**Formation energy and maximum atomic spin moment of crystals of four elements**

The following table gives calculated formation energy and maximum atomic spin moment for 7 crystals of four elements. The calculations used PBE+U and were carried out with VASP 6.6.1. The mean atomic mass is not a calculated result. It follows directly from the chemical formula.

| crystal | structure | mean atomic mass (u) | formation energy (eV/atom) | max. spin moment of an atom (μB) |
|---|---|---|---|---|
| Rb2NaVF6 | I4/mmm | 35.89 | −3.188 | 1.90 |
| Ba3Nb2NiO9 | P-3m1 | 53.37 | −3.048 | 1.80 |
| V2MnCuO6 | R3 | 31.64 | −2.056 | 4.55 |
| Na2Li4Cr2O7 | C2 | 19.32 | −1.994 | 2.18 |
| CaCo2Sb2O7 | C2 | 42.79 | −1.804 | 2.92 |
| K2Cr2In2O7 | P-3m1 | 40.29 | −1.719 | 2.90 |
| GdMgIn3Pt | Pmma | 120.18 | −0.532 | 6.98 |

Within the table, the maximum atomic spin moment is largest for GdMgIn3Pt, at 6.98 μB, and smallest for Ba3Nb2NiO9, at 1.80 μB. A higher formation energy goes, for most of the crystals, with a larger maximum atomic spin moment. One case that departs from this is K2Cr2In2O7, whose formation energy of −1.719 eV/atom exceeds the −2.056 eV/atom of V2MnCuO6, while its maximum atomic spin moment of 2.90 μB is smaller than the 4.55 μB of V2MnCuO6.